Below are 11 crystals of space group Cmmm. For each, the volume per atom, formation energy and density are given. The values come from PBEsol calculations in the unnamed code.

```
crystal        volume per atom (Å³)  formation energy (eV/atom)  density (g/cm³)
NbSbTe4                      32.478                        0.02            6.179
Cs2InAgBr3Cl3                30.919                       -1.33            4.482
NbSbSe4                      26.214                       -0.30            5.601
Hg2SnPb                      25.977                        0.00           11.620
MgZrInNi2                    16.448                       -0.32            7.021
Al7Ag                        16.280                       -0.01            3.783
WMo2O9                       14.905                       -1.99            4.825
ZrHfO4                       12.596                       -3.48            7.332
Ti2SnPb3O9                   12.557                       -2.05            8.640
NaNb2O5                      12.115                       -2.56            4.948
TiV3O8                        9.802                       -2.59            4.640
```

Hg2SnPb has the highest density in the table, 11.620 g/cm³. Al7Ag has the lowest density, 3.783 g/cm³. No consistent relation between the formation energy and the density appears in this set.